**Point defects in crystals that contain carbon: change in volume per atom and gap between filled and empty levels**

Table entries give the change in volume per atom and gap between filled and empty levels for 8 point defects in crystals that contain carbon. These values come from r2SCAN+D4 calculations carried out in the unnamed plane-wave code.

| crystal | crystal structure | defect | change in volume (%) | gap between filled and empty levels (eV) |
|---|---|---|---|---|
| ZnCN2 | I-42d | Ga-doped, cell of 48 atoms | -0.7 | 0.94 |
| CdCN2 | R-3m | 25% Ga | -4.2 | 0.00 |
| CaC2 | C2/m | B-doped, cell of 24 atoms | 1.1 | 1.10 |
| CuBC4N4 | P-43m | Ga-doped, cell of 40 atoms | -0.6 | 0.00 |
| B3PC6N2 | P1 | S-doped, cell of 48 atoms | 3.2 | 0.00 |
| Si2CO6 | C2 | N-doped, cell of 54 atoms | 1.3 | 1.75 |
| SiC | P6_3mc | Bi-doped, cell of 32 atoms | 4.5 | 0.00 |
| LiC2O2 | C2/m | P-doped, cell of 50 atoms | 3.3 | 1.16 |

The change in volume per atom does not follow the gap between filled and empty levels in any evident way.